### Maximum zone-centre phonon frequency without LO shift, formation energy and volume per atom of crystals of space group R3m that contain carbon

Using UPET at the PET-OMat-S level, we calculated the maximum zone-centre phonon frequency without LO shift, formation energy and volume per atom of 17 crystals of space group R3m that contain carbon. The values are listed below. Unlike the other columns, the mean atomic mass was not calculated. It is fixed by the formula of each crystal.

```
crystal   max. phonon at Γ, no LO shift (cm⁻¹)  formation energy (eV/atom)  mean atomic mass (u)  volume per atom (Å³)
Si7GeC8                                  903.1                     -0.1773                 22.83                10.688
TiSiC2                                   732.7                     -0.0738                 24.99                11.933
Si5GeC4                                  864.1                     -0.0180                 26.11                12.691
ZrSi4C5                                  878.1                     -0.1093                 26.36                11.649
Si4SnC5                                  908.6                      0.0542                 29.11                11.605
TaSi6C7                                  876.2                     -0.1547                 30.97                11.020
Ti3CN                                    630.1                     -1.1554                 33.92                11.720
TaSi4C5                                  843.7                     -0.1124                 35.33                11.240
VCrSiC                                   709.9                     -0.3187                 35.76                11.138
TiVMoC2                                  671.2                     -0.5093                 43.76                11.219
TiMoSiC                                  655.6                     -0.4426                 45.98                13.047
TaSiC2                                   722.3                      0.0640                 58.26                12.405
TiWSiC                                   673.2                     -0.3570                 67.95                13.117
MgSnTeC                                  486.0                      0.2822                 70.66                23.471
Ge3Sn3C2                                 741.4                      0.4569                 74.76                20.456
ZrTaSiC                                  619.1                     -0.5869                 78.07                15.142
ZrWMoC2                                  600.3                     -0.2371                 79.01                12.896
```

The volume per atom and the mean atomic mass broadly move together. A crystal with a larger volume per atom will usually have a higher mean atomic mass, though not always. Compare Si5GeC4 with TiVMoC2: Si5GeC4 has the larger volume per atom (12.691 Å³ against 11.219 Å³) but the lower mean atomic mass (26.11 u against 43.76 u).

TiSiC2 and VCrSiC also go against the trend. The volume per atom of TiSiC2 is larger than that of VCrSiC (11.933 Å³ and 11.138 Å³ respectively), but the mean atomic mass of TiSiC2, at 24.99 u, is lower than the 35.76 u found for VCrSiC. Although the volume per atom of Si5GeC4 (12.691 Å³) is almost equal to that of ZrWMoC2 (12.896 Å³), their mean atomic masses differ clearly, at 26.11 u and 79.01 u. The mean volume per atom is 18.511 Å³ among the 3 crystals that contain tin and 12.136 Å³ among the remainder.

Calculations of this kind do not tell us whether all of these crystals can actually be made, and some of them exist only on paper.